The table below gives the maximum shift of a host atom, maximum gap near the Fermi level and outward shift of the neighbours of 8 point defects in crystals that contain sulfur, all calculated with optB88-vdW in CP2K 2026.2.

| crystal | crystal structure | defect | max. shift of a host atom (Å) | max. gap near the Fermi level (eV) | mean outward shift of neighbours (Å) |
|---|---|---|---|---|---|
| Pb3Se2S | Immm | Se-on-Pb antisite (site 2 of 2), cell of 30 atoms | 0.41 | 0.31 | -0.1 |
| Zn3HgS4 | Pm | Zn vacancy (site 3 of 3), +2% biaxial strain in the (010) plane, cell of 31 atoms | 0.28 | 1.14 | -0.1 |
| ZrSnS4 | P2/m | Sn vacancy, cell of 23 atoms | 0.87 | 0.21 | -0.1 |
| WS2 | P6_3/mmc | S vacancy, cell of 23 atoms | 0.05 | 0.44 | 0.0 |
| SnS2 | P6_3mc | S vacancy (site 1 of 2), cell of 23 atoms | 0.84 | 0.46 | 0.0 |
| WMoTeS3 | P3m1 | Mo-on-W antisite, cell of 24 atoms | 0.01 | 0.26 | 0.0 |
| TaReMo2S8 | Pmm2 | Ta-on-Mo antisite (site 2 of 2), cell of 24 atoms | 0.02 | 0.41 | 0.0 |
| PtSnS4 | P-3m1 | S vacancy (next to 3 Pt), cell of 23 atoms | 0.04 | 0.33 | 0.0 |

Across these crystals, the maximum gap near the Fermi level says little about the outward shift of the neighbours. Of the crystals in the table, the Zn vacancy in Zn3HgS4 has the largest maximum gap near the Fermi level, 1.14 eV, and the Sn vacancy in ZrSnS4 the smallest maximum gap near the Fermi level, 0.21 eV.